## Table of minimum direct gaps for crystals that contain oxygen

Using FLEUR MaX-R8.1 with PBE, the minimum direct gaps were computed for 8 crystals that contain oxygen. The table below summarises the results. These calculations were based on structures that had earlier been relaxed with PBEsol. The mean atomic mass was determined from the chemical formula and not from the calculations. Calculations of this type could not tell whether each of the crystals was possible to make, and a number of them existed only on paper.

| crystal | structure | mean atomic mass (u) | minimum direct gap (eV) |
|---|---|---|---|
| Bi2SeO2 | I4/mmm | 105.8 | 1.515 |
| ZnGaTlO4 | R3m | 57.6 | 0.486 |
| HfSn3O6 | P4/mmm | 63.1 | 1.832 |
| LuGa2BiO6 | P-3m1 | 61.9 | 2.344 |
| LaYSc2O6 | P4/mmm | 41.4 | 2.595 |
| Zr2SnPbO6 | P4/mmm | 60.4 | 2.062 |
| LiIO3 | P6_3 | 36.4 | 3.580 |
| MgO | P4_2/mnm | 20.2 | 3.510 |

The minimum direct gap and the mean atomic mass generally moved in opposite directions: a larger minimum direct gap mostly went with a lower mean atomic mass. Compared with ZnGaTlO4, HfSn3O6 had a larger minimum direct gap, 1.832 eV against 0.486 eV, and yet a higher mean atomic mass, 63.1 u against 57.6 u, contrary to the tendency. The largest minimum direct gap in the table was that of LiIO3 (3.580 eV), and the smallest was that of ZnGaTlO4 (0.486 eV).